### Band gaps of crystals of space group Pc: Calculated Values

Calculated with PBE in CP2K, the band gaps of 9 crystals of space group Pc are collected in the table below. Before these calculations, all structures had been relaxed with PBEsol. Unlike the other columns, the mean atomic mass follows directly from the formula.

| crystal | mean atomic mass (u) | band gap (eV) |
|---|---|---|
| Mg2SiGeN4 | 25.7 | 3.45 |
| SiGeO4 | 27.5 | 4.19 |
| ZrTiO4 | 33.8 | 2.88 |
| TaAlO4 | 45.3 | 3.28 |
| CaZrCu2S4 | 48.3 | 0.83 |
| HfVO4 | 48.9 | 0.00 |
| HfWO4 | 71.1 | 0.00 |
| Nb2AsP | 72.9 | 0.00 |
| Pt2GeCO2 | 84.5 | 0.65 |

Crystals with a higher mean atomic mass mostly have a smaller band gap. The tendency fails for Pt2GeCO2 and HfVO4. Although Pt2GeCO2 has the higher mean atomic mass, 84.5 u against 48.9 u, its band gap of 0.65 eV is larger than the 0.00 eV of HfVO4. For the rest of the table the mean band gap is 1.17 eV, compared with 2.76 eV for the 3 crystals that contain germanium.